**Crystals that contain boron: calculated band gaps**

Using the unnamed code with HSE06, the band gaps were calculated for 14 crystals that contain boron, and the table below presents them side by side. It should be kept in mind that the geometries come from a prior relaxation with PBE+D3(BJ). Mean atomic mass is included for comparison, but it comes from the formula and not from the calculations.

```
crystal           band gap (eV)  mean atomic mass (u)
AlB2P3 (P-6m2)            0.000                    24
AlB3Sb4 (P-6m2)           0.000                    68
AlB3Sb2P2 (Pmm2)          0.000                    46
AlB2As3 (P-6m2)           0.000                    46
AlB2Sb3 (P-6m2)           0.000                    69
B4PN3 (P-6m2)             0.439                    15
AlB3As4 (P-6m2)           0.776                    45
AlB3P4 (P-6m2)            0.953                    23
AlB3P2N2 (Pmm2)           1.077                    19
B4AsN3 (Pmm2)             1.161                    20
B4PN3 (Pmm2)              2.099                    15
AlBN2 (Amm2)              3.470                    16
AlBN2 (Imm2)              3.523                    16
AlB3N4 (P-6m2)            4.355                    14
```

Along AlB3N4 4.355 eV, AlB3P4 0.953 eV, AlB3As4 0.776 eV, AlB3Sb4 0.000 eV, where only one element changes down its group, the band gap decreases from each crystal to the next. A general trend links the two properties, in that a larger band gap usually comes with a lower mean atomic mass. A counterexample is provided by B4AsN3, whose band gap of 1.161 eV is larger than the 0.439 eV of B4PN3 (P-6m2), while its mean atomic mass (20 u) is nevertheless higher than the 15 u of B4PN3 (P-6m2). The 7 crystals that contain nitrogen have a mean band gap of 2.303 eV, compared with 0.247 eV for the remaining ones.